For 10 crystals of three elements, the formation energy and mean nearest-neighbour distance were calculated with the unnamed code at the r2SCAN+SOC level and are given in the table. The column of mean atomic mass is derived from the formula of each crystal rather than calculated.

| crystal | structure | mean atomic mass (u) | formation energy (eV/atom) | mean nearest-neighbour distance (Å) |
|---|---|---|---|---|
| ZrTi3N4 | Pmmm | 36.4 | -1.8974 | 2.13 |
| WSi2C3 | P3m1 | 46.0 | 0.0630 | 1.91 |
| AlInC | half-Heusler | 51.3 | 1.1846 | 2.52 |
| Zr3C2N | P-3m1 | 52.0 | -1.4113 | 2.32 |
| Zr4Si7Ge | Cm | 52.8 | -0.6508 | 2.58 |
| VMoN | Imma | 53.6 | -0.6797 | 2.02 |
| Li2AgBi | F-43m | 82.7 | -0.3692 | 2.94 |
| LuTaS2 | P-6m2 | 105.0 | -1.1399 | 2.53 |
| AgInTe2 | R-3m | 119.5 | -0.2571 | 3.00 |
| AgRu2W | Heusler | 123.5 | 0.3614 | 2.68 |

There is a tendency for the mean nearest-neighbour distance to be larger in crystals whose mean atomic mass is higher. The trend is broken by VMoN and AlInC. With 53.6 u, VMoN has a higher mean atomic mass than AlInC with 51.3 u, but the mean nearest-neighbour distance of VMoN (2.02 Å) is smaller than that of AlInC (2.52 Å). Zr4Si7Ge and VMoN have nearly the same mean atomic mass (52.8 u and 53.6 u) but clearly different mean nearest-neighbour distances (2.58 Å and 2.02 Å).